### Crystals of three elements: density, volume per atom and minimum direct gap

Table of density, volume per atom and minimum direct gap for 18 crystals of three elements. The calculations were done in the unnamed code with r2SCAN+rVV10. For the mean atomic mass, the formula is all we need, so it isn't a result of the calculations.

| crystal | structure | density (g/cm³) | volume per atom (Å³) | mean atomic mass (u) | minimum direct gap (eV) |
|---|---|---|---|---|---|
| AlSnTe3 | P-31m | 5.4 | 32.3 | 105.70 | 1.1 |
| Sb2TeSe2 | R3m | 6.1 | 28.9 | 105.81 | 0.5 |
| Na3V6N11 | P4bm | 3.2 | 13.7 | 26.43 | 1.4 |
| PdN2O6 | P2_1/c | 3.6 | 11.7 | 25.60 | 1.8 |
| SiSbTe3 | R-3 | 5.5 | 32.4 | 106.53 | 0.7 |
| Li2SiO3 | Cmc2_1 | 2.6 | 9.6 | 14.99 | 6.4 |
| GaInAs2 | Amm2 | 5.5 | 25.2 | 83.60 | 0.4 |
| HgZnTe2 | R3m | 6.9 | 31.3 | 130.29 | 0.4 |
| ZnCdO2 | P-4m2 | 6.4 | 13.7 | 52.45 | 0.3 |
| GaAlP2 | P-4m2 | 3.2 | 20.3 | 39.66 | 1.9 |
| YNbO4 | C2/m | 4.5 | 15.2 | 40.97 | 4.4 |
| Pb3TeS2 | I4/mmm | 7.7 | 29.1 | 135.55 | 0.4 |
| PbZrO3 | P4mm | 8.0 | 14.5 | 69.28 | 3.0 |
| K2NiCl4 | P4/mmm | 2.4 | 27.5 | 39.81 | 1.0 |
| CdZnS2 | P3m1 | 4.5 | 22.1 | 60.48 | 1.9 |
| ZrZnN2 | P3m1 | 6.3 | 12.2 | 46.15 | 3.1 |
| RuTeSe | Pmn2_1 | 8.3 | 20.5 | 102.55 | 1.4 |
| SiSnS4 | P-4m2 | 3.3 | 23.3 | 45.84 | 1.9 |

The volume per atom of SiSbTe3 is largest in the table at 32.4 Å³, while that of Li2SiO3 is smallest at 9.6 Å³. Volume per atom and mean atomic mass tend to go up together here: where the volume per atom is larger, the mean atomic mass is mostly higher as well. K2NiCl4 and PbZrO3 don't fit this. The volume per atom of K2NiCl4 is larger (27.5 Å³ vs. 14.5 Å³), but its mean atomic mass of 39.81 u is lower than the 69.28 u of PbZrO3. GaAlP2 also goes against the trend when compared with ZrZnN2. It has the larger volume per atom, 20.3 Å³ to 12.2 Å³, and still its mean atomic mass of 39.66 u is lower than the 46.15 u found for ZrZnN2. Among the crystals, 6 contain tellurium. Their mean volume per atom is 29.1 Å³, against 17.4 Å³ for the remaining ones.